For 9 crystals of three elements, the degree of spin polarisation near the Fermi level, net spin moment per atom and density of states near the Fermi level have been calculated with v2-sregTM, using VASP. The results are collected in the table below. Structural relaxation had been carried out in advance with PBEsol, and the resulting geometries were used as given. The mean atomic mass is included for reference. It is obtained from the formula and does not depend on the calculations.

<table>
<tr><th>crystal</th><th>degree of spin polarisation (%)</th><th>net moment per atom (μB)</th><th>mean atomic mass (u)</th><th>DOS within 0.2 eV of the Fermi level (states/eV per atom)</th></tr>
<tr><td>MnPtGe (P6_3/mmc)</td><td>29.6</td><td>1.171</td><td>108</td><td>0.53</td></tr>
<tr><td>Fe6PtGe (P4/mmm)</td><td>15.5</td><td>1.812</td><td>75</td><td>0.76</td></tr>
<tr><td>MnCoGe (P6_3/mmc)</td><td>8.4</td><td>1.056</td><td>62</td><td>0.69</td></tr>
<tr><td>Fe6CoGe (P4/mmm)</td><td>41.7</td><td>1.960</td><td>58</td><td>0.73</td></tr>
<tr><td>Fe2SiGe (P2_1)</td><td>72.4</td><td>0.505</td><td>53</td><td>0.72</td></tr>
<tr><td>Mn2SiGe (P2_1)</td><td>75.5</td><td>0.500</td><td>53</td><td>0.49</td></tr>
<tr><td>MnAlCo2 (Heusler)</td><td>87.0</td><td>1.001</td><td>50</td><td>0.49</td></tr>
<tr><td>Al2Fe4Co (R-3m)</td><td>17.1</td><td>1.208</td><td>48</td><td>0.73</td></tr>
<tr><td>SrCrO2 (P4/mmm)</td><td>72.2</td><td>0.740</td><td>43</td><td>0.64</td></tr>
</table>

Crystals with a larger net spin moment per atom tend to have a higher density of states near the Fermi level as well, although the relation is not strict. This does not hold for MnPtGe and Fe2SiGe. The net spin moment per atom is 1.171 μB for MnPtGe and 0.505 μB for Fe2SiGe, while the density of states near the Fermi level is 0.53 states/eV per atom and 0.72 states/eV per atom, so the density of states near the Fermi level of MnPtGe is lower. The 4 crystals that contain iron have a mean density of states near the Fermi level of 0.73 states/eV per atom, compared with 0.57 states/eV per atom for the others. An almost identical net spin moment per atom, 0.505 μB for Fe2SiGe and 0.500 μB for Mn2SiGe, does not lead to a similar density of states near the Fermi level. The values are 0.72 states/eV per atom and 0.49 states/eV per atom.